Listed below are formation energy, static permittivity and Young's modulus for 10 crystals that contain tellurium. None of the values is measured, since all come from PBEsol calculations in Quantum ESPRESSO.

| crystal | formation energy (eV/atom) | static relative permittivity | Young's modulus (GPa) |
|---|---|---|---|
| K2Te (antifluorite) | -1.00 | 6.0 | 18.1 |
| Rb2Te (antifluorite) | -0.99 | 6.0 | 14.9 |
| MgTe (zinc blende) | -0.82 | 7.9 | 31.6 |
| Na3CaYTe4 (P-43m) | -0.94 | 8.2 | 16.9 |
| BeTe (zinc blende) | -0.35 | 8.6 | 101.2 |
| CsLiTe (P4/nmm) | -1.08 | 8.8 | 24.7 |
| ZnBeTe2 (P3m1) | -0.34 | 9.7 | 76.3 |
| NaLiTe (P4/nmm) | -0.98 | 10.7 | 37.4 |
| K3La2YTe6 (C2/m) | -1.42 | 13.2 | 41.0 |
| MgTe (NiAs type) | -0.84 | 19.2 | 60.4 |

At 101.2 GPa, the Young's modulus of BeTe is the highest in the set. At 14.9 GPa, that of Rb2Te is the lowest. Crystals with a higher static permittivity tend to have a higher Young's modulus. The trend does not hold for NaLiTe relative to BeTe. The static permittivity is higher for NaLiTe (10.7) than for BeTe (8.6). The Young's modulus of NaLiTe (37.4 GPa) is nonetheless lower than that of BeTe (101.2 GPa).